Computed density of states near the Fermi level and work function of films with (0001) faces

The density of states near the Fermi level and work function given here for 10 films with (0001) faces were obtained by calculation, using PBEsol as implemented in VASP 6.6.1.

<table>
<tr><th>crystal</th><th>crystal structure</th><th>film</th><th>DOS within 0.2 eV of the Fermi level (states/eV per atom)</th><th>work function (eV)</th></tr>
<tr><td>HfTi6Al(0001)</td><td>–</td><td>9 Å, Al at the surface</td><td>1.42</td><td>4.299</td></tr>
<tr><td>Co(0001)</td><td>hcp</td><td>4.0 Å</td><td>0.77</td><td>5.138</td></tr>
<tr><td>NbSi2(0001)</td><td>P6_222</td><td>8.8 Å</td><td>0.76</td><td>4.047</td></tr>
<tr><td>CrSn2(0001)</td><td>–</td><td>10 Å, Cr at the surface</td><td>0.81</td><td>4.166</td></tr>
<tr><td>Co3Mo(0001)</td><td>P6_3/mmc</td><td>8.1 Å</td><td>1.08</td><td>5.171</td></tr>
<tr><td>In2Ni2Au(0001)</td><td>–</td><td>10 Å, Au at the surface</td><td>0.56</td><td>4.735</td></tr>
<tr><td>Zr(0001)</td><td>hcp</td><td>15.4 Å</td><td>1.29</td><td>4.325</td></tr>
<tr><td>Ge2Sn2H(0001)</td><td>–</td><td>14 Å, H-capped, H at the surface</td><td>0.03</td><td>4.533</td></tr>
<tr><td>Al2Ag3(0001)</td><td>–</td><td>12 Å, Al at the surface</td><td>0.33</td><td>4.248</td></tr>
<tr><td>Al(0001)</td><td>P6_3/mmc</td><td>16.6 Å</td><td>0.42</td><td>4.177</td></tr>
</table>

Co3Mo(0001) has the largest work function in this set, 5.171 eV, while NbSi2(0001) has the smallest, 4.047 eV. Comparing the density of states near the Fermi level with the work function across the table, no clear pattern appears.

If the table is split into the 3 crystals that contain aluminium and the rest, the mean work function is 4.241 eV for the first group and 4.588 eV for the second. With a density of states near the Fermi level of 0.77 states/eV per atom for Co(0001) and 0.76 states/eV per atom for NbSi2(0001), the two are close in this respect. Their work function, however, differs clearly, at 5.138 eV against 4.047 eV.